**Computed maximum atomic spin moment and density of states near the Fermi level for films with (100) faces**

The table lists the maximum atomic spin moment and density of states near the Fermi level of 15 films with (100) faces. All values were calculated with PBEsol in VASP.

```
crystal        crystal structure    film  max. spin moment of an atom (μB)  DOS within 0.2 eV of the Fermi level (states/eV per atom)
Mn2CuSn(100)                Ama2   6.4 Å                             3.268                                                        0.9
MnCuAs(100)               P4/nmm   8.9 Å                             3.256                                                        0.6
Mn2As(100)                P4/nmm   7.1 Å                             2.994                                                        0.7
Mn2Fe2Co(100)               C2/m  17.2 Å                             2.912                                                        1.3
MnCoTeC(100)              Pmn2_1   7.4 Å                             2.894                                                        0.8
TaMnGe4(100)                C2/m   4.1 Å                             2.702                                                        0.8
Co4Pd3(100)                 C2/m  10.4 Å                             1.890                                                        1.1
CoNiCu2(100)               I-4m2   5.3 Å                             1.828                                                        1.3
NbVO4(100)               P-42_1m   7.0 Å                             1.300                                                        0.5
VO2(100)                  rutile  11.4 Å                             1.264                                                        0.5
Ti2V2CN(100)                C2/m   6.8 Å                             0.812                                                        0.8
Ni5Pt(100)                  C2/m  18.4 Å                             0.770                                                        1.7
CaMnZn2(100)              P4/nmm   8.1 Å                             0.005                                                        0.8
MoO2(100)                 rutile  11.5 Å                             0.000                                                        0.9
TiNbO4(100)                I-4m2   7.8 Å                             0.000                                                        0.2
```

Sort the crystals by density of states near the Fermi level. The maximum atomic spin moment then follows no clear trend. Group the crystals by whether they contain oxygen. There are 4 that do, with a mean density of states near the Fermi level of 0.5 states/eV per atom. The others have a mean density of states near the Fermi level of 1.0 states/eV per atom. The highest density of states near the Fermi level in the table belongs to Ni5Pt(100), at 1.7 states/eV per atom. The lowest belongs to TiNbO4(100), at 0.2 states/eV per atom.